**Band gap and lattice parameter a of crystals of space group R-3 that contain carbon**

Here are 10 crystals of space group R-3 that contain carbon, with their band gap and lattice parameter a as calculated with PBEsol using GPAW 26.7.0.

| crystal | band gap (eV) | a (Å) |
|---|---|---|
| CaZnC2O6 | 4.041 | 4.8133 |
| CaPbC2O6 | 4.009 | 5.1385 |
| MgCdC2O6 | 3.751 | 4.7943 |
| CaCdC2O6 | 3.552 | 4.9725 |
| C | 3.312 | 6.3131 |
| ZnCdC2O6 | 3.251 | 4.7908 |
| CaHgC2O6 | 2.176 | 5.0435 |
| CdFeC2O6 | 0.000 | 4.8047 |
| Zr3CN | 0.000 | 5.6455 |
| Hf3CN | 0.000 | 5.5832 |

C tops the list for lattice parameter a with 6.3131 Å, while ZnCdC2O6 comes last with 4.7908 Å. Knowing the band gap of a crystal here says little about its lattice parameter a. In the series CaZnC2O6 4.8133 Å, CaCdC2O6 4.9725 Å, CaHgC2O6 5.0435 Å, only one element changes, moving down its group, and the lattice parameter a grows every time. In band gap, C and ZnCdC2O6 hardly differ (3.312 eV and 3.251 eV), yet the lattice parameter a of C is 6.3131 Å while that of ZnCdC2O6 is 4.7908 Å.